On the minimum direct gaps of crystals of four elements

This section turns to 8 crystals of four elements, whose minimum direct gaps were computed with B3LYP as implemented in the unnamed code and are listed in the table that follows. The calculations start from crystal structures that had already been relaxed with PBEsol. The mean atomic mass requires no calculation, since it is fixed by the chemical formula alone.

| crystal | mean atomic mass (u) | minimum direct gap (eV) |
|---|---|---|
| K4TiCO6 (C2) | 26.0 | 5.7 |
| AlGaCu2O4 (P-3m1) | 36.0 | 4.4 |
| Li2BiSbO6 (R3) | 44.1 | 3.6 |
| Li2BiAsO6 (R3) | 39.4 | 3.5 |
| Li2BiPO6 (R3) | 35.0 | 3.3 |
| Li2NbBiO6 (R3) | 41.2 | 3.3 |
| Cs2CuAuO2 (C2/m) | 93.1 | 2.7 |
| AlGaInSb3 (Imm2) | 96.1 | 1.2 |

The largest minimum direct gap in the table is found for K4TiCO6, namely 5.7 eV, and the smallest for AlGaInSb3, namely 1.2 eV. In most cases, a crystal whose minimum direct gap is larger than that of another has the lower mean atomic mass of the two, though some pairs depart from this pattern. The comparison between Li2BiSbO6 and Li2BiPO6 does not fit this picture. The minimum direct gap of Li2BiSbO6 is 3.6 eV, larger than the 3.3 eV of Li2BiPO6, but the mean atomic mass of Li2BiSbO6 is higher, at 44.1 u compared with 35.0 u.